Consider 11 crystals of space group P-1. For each of them, mean nearest-neighbour distance and transverse speed of sound were calculated with rigid-ion Morse, using LAMMPS, and the results are collected in the table.

| crystal | mean nearest-neighbour distance (Å) | transverse speed of sound (km/s) |
|---|---|---|
| ZnGe2O5 | 1.796 | 3.50 |
| MgGe2O5 | 1.800 | 3.57 |
| ZrSi2GeO8 | 1.818 | 5.26 |
| Si2GeSnO8 | 1.825 | 5.01 |
| Li4GeO4 | 1.831 | 3.34 |
| SiGe2SnO8 | 1.853 | 4.91 |
| BaGe2O5 | 1.882 | 3.20 |
| ZrTiSiSnO8 | 1.891 | 4.81 |
| TiSiSn2O8 | 1.896 | 4.64 |
| ZrGe2SnO8 | 1.904 | 4.44 |
| Ti2GeSnO8 | 1.927 | 4.97 |

Comparing mean nearest-neighbour distance with transverse speed of sound row by row, no consistent pattern appears. The mean nearest-neighbour distance ranges from 1.796 Å for ZnGe2O5 up to 1.927 Å for Ti2GeSnO8.